### Crystals of space group P3m1 compared by elastic constant C44, shear modulus and density

The table lists the elastic constant C44, shear modulus and density of 6 crystals of space group P3m1, which we calculate with MACE-MPA-0 in MACE.

| crystal | C44 (GPa) | shear modulus (GPa) | density (g/cm³) |
|---|---|---|---|
| Si20SnC3 | 33.14 | 34.1 | 2.7 |
| Si3C | 50.81 | 40.1 | 2.7 |
| MgSiAs2 | 12.74 | 12.1 | 3.3 |
| NbSi4C5 | 80.72 | 103.6 | 3.9 |
| SrGaGeH | 35.76 | 32.4 | 5.0 |
| CdGeN2 | 29.72 | 39.1 | 6.3 |

The shear modulus ranges from 12.1 GPa for MgSiAs2 to 103.6 GPa for NbSi4C5. A higher shear modulus largely goes together with a higher elastic constant C44, though not for every pair of crystals. CdGeN2 departs from this trend: its shear modulus is higher than that of SrGaGeH (39.1 GPa against 32.4 GPa), yet its elastic constant C44 is lower (29.72 GPa against 35.76 GPa). Averaged over the 3 crystals that contain carbon, the shear modulus is 59.3 GPa, compared with 27.9 GPa for the rest.